### Calculated effective electron mass and minimum direct gap for crystals of space group C2/m

None of the numbers in this table were measured. They are the effective electron mass and minimum direct gap of 9 crystals of space group C2/m, computed with SCAN in VASP. The atomic positions and cell shapes come from an earlier relaxation with r2SCAN, a different method from the one used for the values themselves. The mean atomic mass was not computed in the calculations but derived from the formula.

| crystal | electron mass (mₑ) | minimum direct gap (eV) | mean atomic mass (u) |
|---|---|---|---|
| TiO2 | 2.1 | 3.338 | 26.6 |
| Y2Si2O7 | 0.5 | 5.362 | 31.5 |
| Ga2O3 | 0.2 | 2.850 | 37.5 |
| ZrO2 | 2.2 | 5.150 | 41.1 |
| Ge3PbO8 | 0.2 | 0.827 | 46.1 |
| Lu2Si2O7 | 0.5 | 5.164 | 47.1 |
| Al3In5N8 | 0.2 | 1.703 | 47.9 |
| HfO2 | 2.4 | 5.717 | 70.2 |
| TaNO | 1.2 | 2.788 | 70.3 |

In the series TiO2 2.1 mₑ, ZrO2 2.2 mₑ, HfO2 2.4 mₑ, only one element changes, moving down a group of the periodic table, and the effective electron mass rises at every step. As a rule of thumb, the minimum direct gap follows the effective electron mass here. A crystal whose effective electron mass is larger mostly has a minimum direct gap that is larger. Compare TiO2 and Y2Si2O7: the effective electron mass is larger for TiO2 (2.1 mₑ, against 0.5 mₑ), while the minimum direct gap is smaller (3.338 eV, against 5.362 eV).